### Calculated mean nearest-neighbour distance and density of crystals that contain boron

The table below holds 11 crystals that contain boron. Its columns give the mean nearest-neighbour distance and density. The values come from calculations with MACE-MPA-0 in MACE. Unlike the other columns, the mean atomic mass is not computed. It is taken from the formula. A caution applies here. The calculations say nothing about whether each crystal can be made. Some are known only on paper.

```
crystal,structure,mean atomic mass (u),mean nearest-neighbour distance (Å),density (g/cm³)
B2PN,R3m,16.7,1.6849,3.076
Ga3BAs4,P-43m,65.0,2.2912,5.110
VMnB2O6,R-3,22.3,1.5302,3.790
FeB,I4_1/amd,33.3,1.9446,7.109
YSc4BN6,P3m1,30.3,1.9881,3.623
AlBSbP,R3m,47.6,2.1755,3.962
CeIr3B2,P6/mmm,123.1,2.3602,14.945
Zn3BN3,P4/mmm,35.6,1.7670,5.410
FeNiB,Fmmm,41.8,2.1418,7.781
LaCo2B2,I4/mmm,55.7,2.2016,7.042
ScBS2O,Cc,27.2,1.7103,3.004
```

A higher mean atomic mass usually means a larger mean nearest-neighbour distance in this table. The link is a tendency, not an exact one. Zn3BN3 and YSc4BN6 do not fit the tendency. Zn3BN3 has a higher mean atomic mass (35.6 u, against 30.3 u for YSc4BN6). Its mean nearest-neighbour distance is smaller all the same (1.7670 Å, against 1.9881 Å). The largest mean nearest-neighbour distance in the table is that of CeIr3B2. The smallest is that of VMnB2O6.